# Summary of formation energy and Poisson's ratio for crystals of two elements

For 9 crystals of two elements, the formation energy and Poisson's ratio were calculated with PBEsol, using SIESTA, and are summarised in the table. The mean atomic mass follows directly from the formula of each crystal and is not a calculated result.

```
crystal	structure	mean atomic mass (u)	formation energy (eV/atom)	Poisson's ratio
InCu3	Cu3Au type	76.36	0.069	0.36
Nb3Au	Pm-3n	118.92	-0.112	0.34
GaFe3	Cu3Au type	59.31	-0.121	0.35
YNi3	Cu3Au type	66.25	-0.213	0.31
CdTe	P6_422	120.00	-0.254	0.34
YZn	CsCl type	77.14	-0.311	0.28
NbAs	I4_1md	83.91	-0.714	0.28
ScBi	rock salt	126.97	-0.725	0.28
ZrN	rock salt	52.62	-2.182	0.25
```

A general tendency is seen: as the Poisson's ratio becomes higher, the formation energy mostly becomes higher too. The tendency does not hold for GaFe3 compared with Nb3Au. With Poisson's ratio values of 0.35 and 0.34, their formation energies are -0.121 eV/atom and -0.112 eV/atom, so the formation energy of GaFe3 is lower. The highest Poisson's ratio in the table is found for InCu3 (0.36), the lowest for ZrN (0.25).